Calculations with PBEsol in the unnamed code gave Debye temperature, shear modulus and density for 14 crystals of space group P3m1 that contain sulfur. The results are listed below.

| crystal | elastic Debye temperature (K) | shear modulus (GPa) | density (g/cm³) |
|---|---|---|---|
| Zn4SeS3 | 329.7 | 33 | 4.5 |
| Zn3TeS2 | 292.7 | 30 | 4.9 |
| Zn4TeSe2S | 268.7 | 28 | 5.3 |
| GeSn2Se2S | 250.3 | 27 | 5.8 |
| CdSn2Se2S | 231.2 | 25 | 6.2 |
| Zn2Cd2SeS3 | 254.8 | 23 | 4.9 |
| Zn5HgTe5S | 204.9 | 21 | 6.0 |
| Zn2Cd2TeSe2S | 211.8 | 19 | 5.4 |
| InAgSeS | 198.6 | 18 | 6.8 |
| Cd4SeS3 | 207.6 | 17 | 5.1 |
| Cd4Hg2SeS5 | 191.3 | 17 | 5.9 |
| Hg4SeS3 | 157.9 | 15 | 7.7 |
| Hg2SeS | 153.7 | 15 | 7.9 |
| Hg4Se3S | 147.9 | 14 | 8.0 |

- Hg4Se3S has the highest density in the table, 8.0 g/cm³. The lowest density belongs to Zn4SeS3, with 4.5 g/cm³.
- Sorted by Debye temperature, the crystals show a mostly falling density. A crystal with a higher Debye temperature usually has a lower density.
- GeSn2Se2S does not follow this. Its Debye temperature is higher than that of Cd4SeS3, 250.3 K against 207.6 K. Yet its density is higher: 5.8 g/cm³ against 5.1 g/cm³.
- A further exception follows. CdSn2Se2S has a higher Debye temperature than Cd4Hg2SeS5 (231.2 K against 191.3 K). Its density is higher (6.2 g/cm³ against 5.9 g/cm³).
- Series with one element moving down a group: Zn4SeS3 4.5 g/cm³, Cd4SeS3 5.1 g/cm³, Hg4SeS3 7.7 g/cm³. The density rises at each step.